# Calculated change in volume per atom, distance to the site's neighbours and density of states near the Fermi level of point defects in crystals that contain sulfur

Calculations with PBE, performed in CP2K, provide the change in volume per atom, distance to the site's neighbours and density of states near the Fermi level of the 9 point defects in crystals that contain sulfur gathered in the following table.

```
crystal    crystal structure                                              defect  change in volume (%)  mean distance to neighbours (Å)  DOS within 0.4 eV of the Fermi level (states/eV per atom)
ZrWS4                     Pc                                            12.5% Sb                   6.9                            3.059                                                      0.509
LaS                rock salt                                             3.7% Se                   0.4                            3.024                                                      0.448
Hf2S                P6_3/mmc                          Br-doped, cell of 24 atoms                   1.3                            2.777                                                      0.497
ScS                     Immm  12.5% Zr, −0.75% biaxial strain in the (110) plane                   0.0                            2.605                                                      0.517
Ti4TeS3                P-6m2                                               25% W                  −1.3                            2.441                                                      0.816
ReMoTe2S2               Imm2                                             12.5% P                   0.0                            2.379                                                      0.490
Co2NiS4               spinel                          Pt-doped, cell of 28 atoms                   2.3                            2.377                                                      0.570
Ti2CuS4               spinel                          Ga-doped, cell of 28 atoms                   1.1                            2.308                                                      0.581
NbSF2                 P4/mmm                                              25% Ta                  −0.5                            2.004                                                      0.489
```

There is no evident connection here between the density of states near the Fermi level and the distance to the site's neighbours. The highest density of states near the Fermi level in the table belongs to Ti4TeS3 with 25% W (0.816 states/eV per atom), and the lowest to LaS with 3.7% Se (0.448 states/eV per atom). Although the density of states near the Fermi level of Br-doped Hf2S (0.497 states/eV per atom) is close to that of NbSF2 with 25% Ta (0.489 states/eV per atom), the distance to the site's neighbours is quite different: 2.777 Å for Br-doped Hf2S against 2.004 Å for NbSF2 with 25% Ta.